Maximum atomic spin moment and maximum gap near the Fermi level of point defects in crystals that contain sodium

For 11 point defects in crystals that contain sodium, the maximum atomic spin moment and maximum gap near the Fermi level were calculated at the r2SCAN level using GPAW. The results are collected in the following table.

```
crystal   crystal structure                             defect  max. spin moment of an atom (μB)  max. gap near the Fermi level (eV)
Na3Sb              P6_3/mmc         Ge-doped, cell of 24 atoms                               0.1                               0.480
NaH2N                  Fddd   N interstitial, cell of 33 atoms                               0.2                               1.922
Na2SO4                 Fddd         Pt-doped, cell of 28 atoms                               0.8                               1.695
Na2PdC2               P-3m1         Rh-doped, cell of 30 atoms                               0.7                               0.316
NaO                   P-62m          P-doped, cell of 36 atoms                               0.2                               1.042
NaH               rock salt        H vacancy, cell of 53 atoms                               0.0                               2.485
KNa2BN2              I4/mmm         Pb-doped, cell of 30 atoms                               0.2                               1.271
Cs2NaYF6              Fm-3m                            16.7% S                               0.5                               4.296
Na3ClO                Pm-3m         Pb-doped, cell of 40 atoms                               0.2                               1.514
NaCl              rock salt  Cl interstitial, cell of 33 atoms                               0.2                               3.663
NaBeAs             P6_3/mmc          B-doped, cell of 24 atoms                               0.1                               0.562
```

The maximum gap near the Fermi level ranges from 0.316 eV for Rh-doped Na2PdC2 to 4.296 eV for Cs2NaYF6 with 16.7% S. Knowing the maximum atomic spin moment of a crystal in this table says little about its maximum gap near the Fermi level.